The table lists the effective electron mass and minimum direct gap of 11 crystals that contain scandium, calculated with LDA in ABINIT. Unlike the other columns, the mean atomic mass follows directly from the formula.

| crystal | structure | electron mass (mₑ) | minimum direct gap (eV) | mean atomic mass (u) |
|---|---|---|---|---|
| Sc2AlGaO6 | P-6m2 | 0.58 | 3.545 | 28.26 |
| ScAl2N3 | I-4m2 | 0.46 | 2.389 | 23.49 |
| YSc2Ga2N5 | Imm2 | 0.29 | 0.918 | 38.83 |
| ScAlIn2N4 | R-3m | 0.50 | 2.032 | 44.70 |
| ScAl5N6 | R3 | 0.81 | 4.117 | 21.99 |
| ScInN2 | I-42d | 0.47 | 2.468 | 46.95 |
| YScIn2N4 | R-3m | 0.59 | 2.152 | 52.44 |
| YScInN3 | P3m1 | 0.46 | 1.957 | 48.45 |
| YScGaN3 | P3m1 | 0.34 | 1.658 | 40.93 |
| ScGaIn2N4 | R-3m | 0.29 | 1.548 | 50.04 |
| ScAlN2 | P-4m2 | 0.60 | 2.831 | 24.99 |

The effective electron mass and the minimum direct gap generally rise together across the table. The tendency does not hold for ScAlIn2N4 and ScAl2N3. Although ScAlIn2N4 has the larger effective electron mass, 0.50 mₑ compared with 0.46 mₑ, its minimum direct gap of 2.032 eV is smaller than the 2.389 eV of ScAl2N3. Although Sc2AlGaO6 and YScIn2N4 differ little in effective electron mass, with 0.58 mₑ and 0.59 mₑ, the minimum direct gap is 3.545 eV for Sc2AlGaO6 and 2.152 eV for YScIn2N4. For the 5 crystals that contain aluminium, the mean effective electron mass is 0.59 mₑ. For the remaining crystals it is 0.41 mₑ.